We calculated the band gap and density of 9 crystals of space group P1 with PBEsol in the unnamed code. The table reports the results.

| crystal | band gap (eV) | density (g/cm³) |
|---|---|---|
| HfTiV2O8 | 0.000 | 5.952 |
| Co2Ni2SiGe3 | 0.000 | 7.950 |
| Al2GaInSbN3 | 0.000 | 5.403 |
| Al2GaInSbAs3 | 0.353 | 4.754 |
| Al2GaInSbP3 | 0.657 | 4.002 |
| GaAg2BTeSe3 | 0.769 | 6.127 |
| Mg2Cd2HgTe2Se3 | 0.853 | 5.362 |
| HfSiGe4Sn2O16 | 3.035 | 4.160 |
| HfSi4Ge3O16 | 4.438 | 3.198 |

Where the density is higher, the band gap is usually smaller. The tendency does not hold for GaAg2BTeSe3 and Al2GaInSbN3. Although the density is higher for GaAg2BTeSe3, at 6.127 g/cm³ compared with 5.403 g/cm³, its band gap of 0.769 eV is larger than the 0.000 eV of Al2GaInSbN3. Of the crystals in the table, 3 contain germanium. Their band gap averages 2.491 eV, against 0.439 eV for the others.

Measured band gaps are usually larger than those calculated with PBEsol.